Crystals of the WC type: density of states near the Fermi level, Fermi velocity, density and lattice parameter a

For 13 crystals of the WC type, we calculate the density of states near the Fermi level, Fermi velocity, density and lattice parameter a with r2SCAN, running the calculations in VASP 6.6.1, and collect the results in the table below.

| crystal | DOS within 0.2 eV of the Fermi level (states/eV per atom) | mean Fermi velocity (×10⁵ m/s) | density (g/cm³) | a (Å) |
|---|---|---|---|---|
| NbAs | 0.182 | 3.68 | 7.9 | 3.43 |
| AgSn | 0.333 | 12.81 | 8.5 | 3.35 |
| AgPt | 0.376 | 9.11 | 15.6 | 2.78 |
| InP | 0.440 | 8.79 | 5.6 | 3.83 |
| AlW | 0.556 | 6.71 | 11.4 | 2.83 |
| TaS | 0.576 | 6.65 | 11.5 | 3.27 |
| NbS | 0.599 | 5.78 | 6.7 | 3.30 |
| AgMo | 0.709 | 6.24 | 10.4 | 2.75 |
| VS | 0.731 | 3.54 | 5.2 | 3.14 |
| LiRh | 0.735 | 4.57 | 7.0 | 2.64 |
| WB | 0.804 | 4.42 | 14.2 | 2.96 |
| RuMo | 0.844 | 5.29 | 11.2 | 2.76 |
| NiPd | 1.362 | 2.38 | 10.5 | 2.70 |

Where the density of states near the Fermi level is higher, the lattice parameter a tends to be smaller. Compare NbS with AgPt. The density of states near the Fermi level is higher for NbS, 0.599 states/eV per atom against 0.376 states/eV per atom, and still the lattice parameter a of NbS is larger: 3.30 Å against 2.78 Å. Replacing one element by the next in its group moves the lattice parameter a up at some steps and down at others, as in VS 3.14 Å, NbS 3.30 Å, TaS 3.27 Å.